Crystals of space group R3m that contain oxygen and their band gaps

Calculations with LAK in VASP 6.6.1 gave the band gaps of 10 crystals of space group R3m that contain oxygen. The table shows the results. Before these calculations, the structures were relaxed with a different method, PBE. The mean atomic mass is not a calculated result. It follows from the formula.

| crystal | band gap (eV) | mean atomic mass (u) |
|---|---|---|
| Mg2ZnGeO4 | 2.1 | 31.3 |
| TiBiO3 | 0.0 | 61.0 |
| MgZnO2 | 2.1 | 30.4 |
| Mg2Zn3O5 | 2.0 | 32.5 |
| Zn3AlInO6 | 1.9 | 39.4 |
| Ca3SiO5 | 3.7 | 25.4 |
| SrHf3O6 | 0.0 | 71.9 |
| BaZrO2 | 0.3 | 65.1 |
| BaSrHf6O12 | 0.0 | 74.4 |
| ZrNbPb2O6 | 0.0 | 69.5 |

There is an inverse trend between the mean atomic mass and the band gap. Crystals with a higher mean atomic mass mostly show a smaller band gap. BaZrO2 and TiBiO3 break the pattern. The mean atomic mass is 65.1 u for BaZrO2 and 61.0 u for TiBiO3. The band gap is 0.3 eV for BaZrO2 and 0.0 eV for TiBiO3, so that of BaZrO2 is larger. The mean band gap is 2.0 eV for the 4 crystals that contain zinc. It is 0.7 eV for the remaining ones.